## On the density, lattice parameter b and volume per atom of crystals of space group Imma

The table below lists the density, lattice parameter b and volume per atom of 8 crystals of space group Imma, as they were calculated with optB88-vdW in CP2K 2026.2.

| crystal | density (g/cm³) | b (Å) | volume per atom (Å³) |
|---|---|---|---|
| AlGaS3 | 3.441 | 9.6316 | 18.616 |
| LaIn2 | 7.026 | 7.7314 | 29.033 |
| WSnSe4 | 6.296 | 8.1831 | 27.186 |
| NbBiTe4 | 6.384 | 8.9152 | 35.216 |
| AlGaSe3 | 4.891 | 10.4078 | 22.653 |
| WMoO6 | 5.495 | 7.5165 | 14.194 |
| LaGa2 | 6.533 | 7.3268 | 23.585 |
| WSnTe4 | 6.677 | 8.8403 | 33.697 |

Where the volume per atom was larger, the density was mostly higher too. An exception was found in NbBiTe4 and LaIn2. Although the volume per atom was larger for NbBiTe4 (35.216 Å³) than for LaIn2 (29.033 Å³), the density of NbBiTe4 was lower: 6.384 g/cm³ against 7.026 g/cm³. Throughout, density followed from two quantities: the mean atomic mass, in u, and the volume per atom, in Å³. Their ratio, times 1.6605, gave the density in g/cm³.